# Calculated volume per atom and formation energy of crystals that contain cobalt

For 10 crystals that contain cobalt, the volume per atom and formation energy given below were calculated at the LDA level using CP2K 2026.2.

```
crystal	volume per atom (Å³)	formation energy (eV/atom)
TiCoSi (Pnma)	12.311	-0.8567
CoHSe2 (Cmcm)	15.789	-0.1923
Al4CoNi3Si4 (P2_1/m)	13.296	-0.4642
CoBiO3 (P4mm)	10.953	-1.1644
CoCuSb4 (Fdd2)	20.988	-0.0268
AlCo (P2_13)	11.304	-0.4582
Al8CoNi3 (P4/mmm)	14.272	-0.4151
CoAsO3 (P4mm)	9.997	-0.9544
CoNiAs2 (Pmma)	13.235	-0.3006
Co2Ni2Si3Ge (Pm)	11.584	-0.4890
```

In terms of volume per atom, CoCuSb4 (20.988 Å³) and CoAsO3 (9.997 Å³) mark the two ends of the range. The table shows a tendency for volume per atom and formation energy to increase together: where the volume per atom is larger, the formation energy is mostly higher. The tendency does not hold for TiCoSi compared with AlCo. Although the volume per atom of TiCoSi is larger, 12.311 Å³ as opposed to 11.304 Å³, its formation energy of -0.8567 eV/atom is lower than the -0.4582 eV/atom of AlCo.